Computed effective hole mass and effective electron mass of crystals of space group Pc

Calculations with PBEsol in GPAW 26.7.0 gave the effective hole mass and effective electron mass shown here. The table contains 10 crystals of space group Pc.

```
crystal      hole mass (mₑ)  electron mass (mₑ)
AlGaAg2Te4             0.15                0.07
Mg2GeSnN4              0.50                0.20
Zn2Cd4Se3S3            0.23                0.09
Li2AlGaSe4             0.48                0.27
ScNbO4                 3.48                1.62
Cs2ZnCdO3              1.70                0.19
Li2MgSnS4              0.70                0.41
SiGeO4                 2.63                0.61
TaSbO4                 0.88                1.32
Li2MgSnSe3S            0.57                0.31
```

The effective electron mass ranges from 0.07 mₑ for AlGaAg2Te4 to 1.62 mₑ for ScNbO4. In most cases, the crystal with the larger effective hole mass also has the larger effective electron mass. Some pairs break this pattern. Cs2ZnCdO3 and Li2MgSnSe3S go against this tendency. Cs2ZnCdO3 has the larger effective hole mass of the two (1.70 mₑ against 0.57 mₑ). Yet its effective electron mass is smaller (0.19 mₑ against 0.31 mₑ). The 4 crystals that contain oxygen have a mean effective electron mass of 0.94 mₑ. The other crystals have a mean of 0.23 mₑ.